Below are 7 crystals that contain hafnium with their effective electron mass and band gap. All values are calculated, with LDA (VWN) in FLEUR. For the structures I relied on a prior relaxation with r2SCAN+D3(BJ).

```
crystal,structure,electron mass (mₑ),band gap (eV)
HfSnS4,P3m1,0.55,0.998
HfS2,CdI2 type,0.55,0.859
ZrHfS4,P3m1,0.67,0.837
HfPtS4,P3m1,0.54,0.622
Zr2HfSe3S3,P3m1,0.54,0.499
HfSe2,CdI2 type,0.42,0.343
HfTiS4,P3m1,0.98,0.299
```

Of the crystals listed, HfSnS4 has the largest band gap (0.998 eV) and HfTiS4 the smallest band gap (0.299 eV). Sorting the crystals by effective electron mass does not bring their band gap into any recognisable order.